# Calculated density and volume per atom of crystals of three elements

Below are 17 crystals of three elements. Their density and volume per atom come from calculations with PBEsol in Quantum ESPRESSO 7.5. Unlike the other columns, the mean atomic mass is not calculated. It is taken from the formula.

```
crystal                    density (g/cm³)  volume per atom (Å³)  mean atomic mass (u)
AgSbO3 (R-3)                         6.730                  13.7                    56
GeSnS2 (P4/mmm)                      4.947                  21.4                    64
CoCO3 (R-3c)                         4.412                   9.0                    24
Mg3Zn2O5 (Immm)                      4.958                   9.5                    28
NbW2Si6 (C222)                       8.520                  13.6                    70
Cu3NF3 (Pm-3m)                       6.072                  10.2                    37
ZrSi5C6 (P3m1)                       3.743                  11.2                    25
HfGeSe (P4/nmm)                      9.976                  18.3                   110
Na3LiF4 (Pm-3m)                      2.709                  11.6                    19
Zn3SeS2 (P6_3mc)                     4.647                  20.2                    57
Cu4BrCl3 (P3m1)                      4.749                  19.3                    55
Ba2In2O5 (Ima2)                      6.393                  16.9                    65
Hg2TeS (P-4m2)                       7.776                  29.9                   140
CuAgSn2 (P3m1)                       8.381                  20.3                   102
NbCu3Te4 (P-43m)                     6.529                  25.2                    99
MgSnO3 (cubic perovskite)            4.980                  12.7                    38
Al3InSb4 (R3m)                       4.665                  30.4                    85
```

The mean atomic mass and the density tend to rise together. A crystal with a higher mean atomic mass usually has a higher density too. Al3InSb4 and AgSbO3 go against this trend. The mean atomic mass of Al3InSb4 is higher (85 u against 56 u). But its density is lower (4.665 g/cm³ against 6.730 g/cm³). The atoms of Al3InSb4 are heavier than those of AgSbO3. Still, Al3InSb4 has the lower density. This is because each atom takes more space, 30.4 Å³ against 13.7 Å³. Zn3SeS2 and Mg3Zn2O5 are also an exception. Zn3SeS2 has the higher mean atomic mass (57 u against 28 u), but its density is lower (4.647 g/cm³ against 4.958 g/cm³). Zn3SeS2 has heavier atoms than Mg3Zn2O5, but it is less dense. The reason is that its atoms take up more room. The volume per atom is 20.2 Å³ for Zn3SeS2 and 9.5 Å³ for Mg3Zn2O5.